For 6 crystals of space group P-1 that contain oxygen I ran PBE calculations in VASP. The table shows the resulting band gaps. The mean atomic mass column comes straight from the chemical formula, not from the calculations.

\begin{tabular}{lrr}
\hline
crystal & mean atomic mass (u) & band gap (eV) \\
\hline
Sb2O & 87 & 0.00 \\
SnPb2O3 & 97 & 1.25 \\
CdSb2O4 & 60 & 2.10 \\
Na3AlO3 & 21 & 2.36 \\
MgO & 20 & 2.73 \\
H6C3NO & 7 & 4.41 \\
\hline
\end{tabular}

Of all the entries, H6C3NO comes out with the largest band gap (4.41 eV), while the smallest band gap belongs to Sb2O (0.00 eV). I see a tendency for a larger band gap to come with a lower mean atomic mass, with a few entries that don't follow it. I'd point to SnPb2O3 and Sb2O as one exception. The band gap is 1.25 eV for SnPb2O3 and 0.00 eV for Sb2O, while the mean atomic mass is 97 u for SnPb2O3 and 87 u for Sb2O, so the mean atomic mass of SnPb2O3 is higher despite its larger band gap.